### Maximum gap near the Fermi level and maximum atomic spin moment of point defects in crystals that contain sulfur

The table below lists the maximum gap near the Fermi level and maximum atomic spin moment of 6 point defects in crystals that contain sulfur, calculated with r2SCAN+rVV10 in VASP 6.6.1. The crystal structures had been relaxed with rev-vdW-DF2 before these calculations were carried out.

\begin{tabular}{lrrrr}
\hline
crystal & crystal structure & defect & max. gap near the Fermi level (eV) & max. spin moment of an atom (μB) \\
\hline
MoSeS & P-6m2 & Sb-doped, +2\% biaxial strain in the (0001) plane, cell of 24 atoms & 0.32 & 0.131 \\
SnSeS & P3m1 & 11.1\% As & 0.56 & 0.202 \\
SiSn2S4 & P2\_1/c & Au-doped, cell of 28 atoms & 1.13 & 0.271 \\
PdPtSe2S2 & P-1 & 25\% Br & 0.23 & 0.329 \\
W2Se3S & P3m1 & W-on-Se antisite (site 1 of 3), cell of 24 atoms & 0.23 & 1.412 \\
WMo3S8 & Pmm2 & Mo-on-S antisite (site 3 of 4), cell of 24 atoms & 0.20 & 1.882 \\
\hline
\end{tabular}

The Mo-on-S antisite in WMo3S8 has the largest maximum atomic spin moment in the table, at 1.882 μB, whereas the smallest maximum atomic spin moment belongs to Sb-doped MoSeS, at 0.131 μB. If the crystals are compared in pairs, the one with the larger maximum atomic spin moment usually has the smaller maximum gap near the Fermi level. The trend does not hold everywhere. Compare Au-doped SiSn2S4 and Sb-doped MoSeS, with a maximum atomic spin moment of 0.271 μB and 0.131 μB respectively. Although Au-doped SiSn2S4 has the larger maximum atomic spin moment, its maximum gap near the Fermi level of 1.13 eV is larger than the 0.32 eV found for Sb-doped MoSeS.